# Computed density and mean nearest-neighbour distance in crystals of space group P6_3/mmc

Below are 9 crystals of space group P6_3/mmc. Their density and mean nearest-neighbour distance come from MACE-MPA-0 calculations run in MACE. The column for mean atomic mass is taken from the formula alone.

| crystal | density (g/cm³) | mean atomic mass (u) | mean nearest-neighbour distance (Å) |
|---|---|---|---|
| Sc3GeC2 | 4.16 | 38.59 | 2.38 |
| KLiO | 2.42 | 20.68 | 2.28 |
| LaAlO3 | 5.15 | 42.78 | 1.98 |
| LiSnPb | 6.84 | 110.95 | 3.15 |
| InNiAg | 9.10 | 93.79 | 2.71 |
| La | 6.23 | 138.91 | 3.73 |
| Rh5B4 | 9.43 | 61.98 | 2.13 |
| InAuPd | 12.68 | 139.40 | 2.76 |
| SrLiSn | 4.08 | 71.09 | 3.13 |

The mean atomic mass and the density tend to go together. A higher mean atomic mass usually comes with a higher density. This does not hold for La against Rh5B4. With 138.91 u its mean atomic mass is higher than the 61.98 u of Rh5B4, but its density is lower: 6.23 g/cm³ compared with 9.43 g/cm³.

Compared with Rh5B4, the crystal La is less dense despite its heavier atoms. The explanation lies in the volume per atom, 37.0 Å³ for La and 10.9 Å³ for Rh5B4. Density divides the mean atomic mass by this volume, so the roomier packing gives the lower value. Taking only the 3 crystals that contain lithium, the mean density comes to 4.45 g/cm³, against 7.79 g/cm³ for the remaining ones. Of the crystals in the table, InAuPd has the highest density, 12.68 g/cm³, and KLiO the lowest, 2.42 g/cm³.